SevenNet-l3i5 calculations performed in SevenNet 0.13.0 provide the maximum zone-centre phonon frequency without LO shift, longitudinal speed of sound and Debye temperature of the 6 crystals that contain oxygen collected here.

| crystal | max. phonon at Γ, no LO shift (cm⁻¹) | longitudinal speed of sound (km/s) | elastic Debye temperature (K) |
|---|---|---|---|
| LiScO2 (R-3m) | 808.1 | 7.6 | 627.6 |
| AlInCu2O4 (P2/m) | 699.7 | 6.2 | 442.8 |
| Lu2TaNbO8 (C2) | 789.9 | 5.3 | 398.6 |
| MgZn2CdO4 (P3m1) | 568.0 | 5.6 | 365.8 |
| Lu2Pb2O7 (C2/m) | 712.8 | 3.8 | 206.7 |
| Bi4PIO4 (C2/m) | 446.4 | 3.1 | 206.2 |

With 808.1 cm⁻¹, LiScO2 has the highest maximum zone-centre phonon frequency without LO shift of all entries, whereas the maximum zone-centre phonon frequency without LO shift of Bi4PIO4, 446.4 cm⁻¹, is the lowest. A higher Debye temperature is, for most entries, accompanied by a higher maximum zone-centre phonon frequency without LO shift. This does not apply to every pair. AlInCu2O4 has a higher Debye temperature than Lu2TaNbO8 (442.8 K and 398.6 K) and nevertheless a lower maximum zone-centre phonon frequency without LO shift (699.7 cm⁻¹ and 789.9 cm⁻¹).